The table below lists the maximum atomic spin moment and density of states near the Fermi level of 17 crystals that contain tellurium, all calculated at the LDA level with VASP 6.6.1. The calculations start from structures that had been relaxed with PBE+D3(BJ).

```
crystal    structure  max. spin moment of an atom (μB)  DOS within 0.2 eV of the Fermi level (states/eV per atom)
VWTe2S2        P-6m2                             0.637                                                      0.494
CrWGe2Te6         R3                             2.987                                                      0.502
ZrHfVTe6        P3m1                             1.151                                                      0.511
HfVPtTe6        P3m1                             1.462                                                      0.514
HfTiVTe6        P3m1                             0.908                                                      0.563
VMoTe3S         P3m1                             0.569                                                      0.584
VBiTe4          P2/m                             0.824                                                      0.623
ReMoTe4        P-6m2                             0.000                                                      0.639
TiMoTeS3        P3m1                             0.185                                                      0.659
VSbTe4         P-6m2                             0.724                                                      0.661
VAlTe4          P2/m                             0.330                                                      0.663
VPtTe4          P2/m                             1.433                                                      0.665
VInTe3          P3m1                             1.940                                                      0.692
Fe2TeS        P2_1/m                             1.431                                                      0.701
VSnTe4         P-3m1                             1.487                                                      0.762
VSnTe4          P3m1                             1.463                                                      0.787
Re2TeS3         P3m1                             0.190                                                      0.807
```

The density of states near the Fermi level ranges from 0.494 states/eV per atom for VWTe2S2 to 0.807 states/eV per atom for Re2TeS3. As far as these crystals are concerned, the density of states near the Fermi level and the maximum atomic spin moment seem to vary independently. Those crystals that contain hafnium, 3 in number, average 0.529 states/eV per atom in density of states near the Fermi level, whereas the rest average 0.660 states/eV per atom.